Exercise: longitudinal speed of sound, mean nearest-neighbour distance, density and bulk modulus of crystals that contain silver

Each row of the table is one of 7 crystals that contain silver. The columns give longitudinal speed of sound, mean nearest-neighbour distance, density and bulk modulus, calculated with PET-MAD-S 1.6 and the program UPET 0.3.1.

| crystal | structure | longitudinal speed of sound (km/s) | mean nearest-neighbour distance (Å) | density (g/cm³) | bulk modulus (GPa) |
|---|---|---|---|---|---|
| AgSbS3 | C2/m | 2.43 | 2.40 | 4.2 | 14.80 |
| CdAg2SnSe2S2 | P1 | 2.70 | 2.47 | 5.2 | 26.40 |
| NaAgF2 | P4/mmm | 3.97 | 2.40 | 5.0 | 60.14 |
| NaSc2AgTe3Se | P4/mmm | 4.26 | 2.92 | 5.5 | 62.14 |
| MgAgF3 | cubic perovskite | 5.29 | 2.11 | 5.3 | 89.78 |
| AlAg | WC type | 4.40 | 2.80 | 6.8 | 91.77 |
| ZrAg | P4/nmm | 4.37 | 2.91 | 8.2 | 100.37 |

The highest longitudinal speed of sound in the table belongs to MgAgF3, at 5.29 km/s. The lowest belongs to AgSbS3, at 2.43 km/s. Compare any two crystals in the table. In most cases, the one with the higher bulk modulus also has the higher longitudinal speed of sound. ZrAg and MgAgF3 run against this tendency. Although ZrAg has the higher bulk modulus (100.37 GPa, compared with 89.78 GPa for MgAgF3), its longitudinal speed of sound of 4.37 km/s is lower than the 5.29 km/s of MgAgF3.